Table of formation energies: crystals that contain carbon

For 6 crystals that contain carbon, formation energies were calculated with LAK, using VASP 6.6.1. The table gives the results. Mean atomic masses come from the formulas, not from the calculations.

\begin{tabular}{lrr}
\hline
crystal & mean atomic mass (u) & formation energy (eV/atom) \\
\hline
SiC3 (P3m1) & 16.0 & 0.4396 \\
Si3C (P3m1) & 24.1 & 0.3310 \\
TiWSiC3 (P3m1) & 49.3 & 0.0855 \\
Si3SnC4 (P-43m) & 31.4 & 0.0780 \\
TaNbC2 (P-6m2) & 74.5 & -0.4858 \\
TiAlMo2C2 (P6\_3/mmc) & 48.5 & -0.4948 \\
\hline
\end{tabular}

0.4396 eV/atom for SiC3 is the highest formation energy listed. The lowest is -0.4948 eV/atom, for TiAlMo2C2. As a rule, where the formation energy is higher, the mean atomic mass is lower. The tendency does not always hold. For TiWSiC3, the formation energy is higher than for Si3SnC4 (0.0855 eV/atom against 0.0780 eV/atom), and still its mean atomic mass is higher (49.3 u against 31.4 u). Nearly equal formation energy (-0.4858 eV/atom for TaNbC2, -0.4948 eV/atom for TiAlMo2C2) comes here with clearly different mean atomic mass, 74.5 u against 48.5 u.